# Computed maximum atomic spin moment and maximum gap near the Fermi level for point defects in crystals that contain arsenic

Using VASP 6.6.1 at the LAK level, I obtained the maximum atomic spin moment and maximum gap near the Fermi level for 6 point defects in crystals that contain arsenic, as tabulated below. Before these calculations, I relaxed the crystal structures with a different method, PBEsol.

| crystal | crystal structure | defect | max. spin moment of an atom (μB) | max. gap near the Fermi level (eV) |
|---|---|---|---|---|
| Al6Sb3As2P | P31m | P-on-Al antisite (next to 1 As and 3 Sb), cell of 36 atoms | 0.000 | 0.29 |
| Al4SbAs2P | Pm | As interstitial, cell of 33 atoms | 0.183 | 0.70 |
| AlAs | zinc blende | Al vacancy, cell of 31 atoms | 0.293 | 1.32 |
| AlIn4AsP4 | R3m | As interstitial, cell of 31 atoms | 0.235 | 0.47 |
| AlIn3As3P | P3m1 | In vacancy (site 1 of 3), cell of 31 atoms | 0.353 | 0.94 |
| Al3SbAs2 | Imm2 | Sb vacancy, cell of 29 atoms | 0.073 | 0.44 |

Of all entries, the Al vacancy in AlAs has the largest maximum gap near the Fermi level (1.32 eV) and the P-on-Al antisite in Al6Sb3As2P the smallest (0.29 eV). In general, the maximum atomic spin moment is larger where the maximum gap near the Fermi level is larger, although the trend is not strict. An exception: the As interstitial in Al4SbAs2P has a larger maximum gap near the Fermi level than the As interstitial in AlIn4AsP4 (0.70 eV against 0.47 eV), yet its maximum atomic spin moment of 0.183 μB is smaller than the 0.235 μB of the As interstitial in AlIn4AsP4. The mean maximum gap near the Fermi level is 0.48 eV for the 3 crystals that contain antimony and 0.91 eV for those that do not.